Table of mean nearest-neighbour distance and surface energy for films with (110) faces that contain gold

The values in the table are computed ones: the mean nearest-neighbour distance and surface energy of 9 films with (110) faces that contain gold, from MACE-MPA-0 runs in MACE 0.3.16.

```
crystal	crystal structure	film	mean nearest-neighbour distance (Å)	surface energy (J/m²)
AlGaAu(110)	P4mm	12.9 Å	2.6166	0.58
AgAu(110)	P4/mmm	6.2 Å	2.9151	0.83
TiAu2(110)	I4/mmm	12.1 Å	2.8006	1.08
ZrMnInAu(110)	P4mm	4.9 Å	2.7864	0.89
AlCu2Au(110)	Pmmm	6.6 Å	2.5954	0.84
MnAlAu2(110)	Heusler	6.7 Å	2.7561	0.85
YAuPb(110)	half-Heusler	7.1 Å	2.9405	0.85
Ag5Au4(110)	I4/mmm	12.2 Å	2.9179	0.76
Au(110)	bcc	4.7 Å	2.8706	0.76
```

Among these crystals, AlGaAu(110) has the lowest surface energy, 0.58 J/m², while TiAu2(110) has the highest surface energy, 1.08 J/m². For this set of crystals there is no obvious connection between the mean nearest-neighbour distance and the surface energy.